**Point defects in crystals that contain niobium: substitution energy and distance to the site's neighbours**

The following table brings together 14 point defects in crystals that contain niobium, with substitution energy and distance to the site's neighbours for each, as calculated with MACE-MPA-0 in the program MACE 0.3.16.

```
crystal	crystal structure	defect	substitution energy (eV)	mean distance to neighbours (Å)
BaSrNb2O6	Fm-3m	H-doped, cell of 30 atoms	4.5	1.9718
HfTaNb4N6	Amm2	P-doped, cell of 24 atoms	2.8	2.3714
TaNbC2	P-6m2	Ru-doped, cell of 36 atoms	2.7	2.1345
Ta2NbN3	P3	Mo-doped, cell of 36 atoms	1.1	2.0564
Ta4NbC4	I4/m	S-doped, cell of 36 atoms	1.0	2.3892
LiNbO3	R3c	B-doped, cell of 40 atoms	0.5	2.1797
NbIr	P4/mmm	Mo-doped, cell of 32 atoms	0.4	2.8022
Nb2AsP	Imm2	Si-doped, cell of 36 atoms	0.4	2.5856
NbAl3	I4/mmm	Ta-doped, cell of 36 atoms	0.4	2.8038
Nb3ReSe8	–	W-doped, sheet, cell of 36 atoms	0.4	2.5797
TiNbC	P3m1	Zr-doped, cell of 27 atoms	0.2	2.2620
CaNbPd6	P4/mmm	Mg-doped, cell of 32 atoms	0.2	2.8722
NbAlCo2	Heusler	Ir-doped, cell of 32 atoms	-0.4	2.6332
NbCrP	Pnma	Mn-doped, cell of 24 atoms	-0.4	2.6513
```

There is a general trend linking the two properties. Crystals whose substitution energy is higher mostly have a distance to the site's neighbours that is smaller. The trend does not always hold. Mo-doped NbIr has a higher substitution energy than Zr-doped TiNbC (0.4 eV against 0.2 eV), yet its distance to the site's neighbours is larger: 2.8022 Å compared with 2.2620 Å. A mean substitution energy of 1.9 eV for the 4 crystals that contain tantalum stands against 0.6 eV for all the others. All defects are taken as neutral, with energies given for atoms exchanged with the pure elements.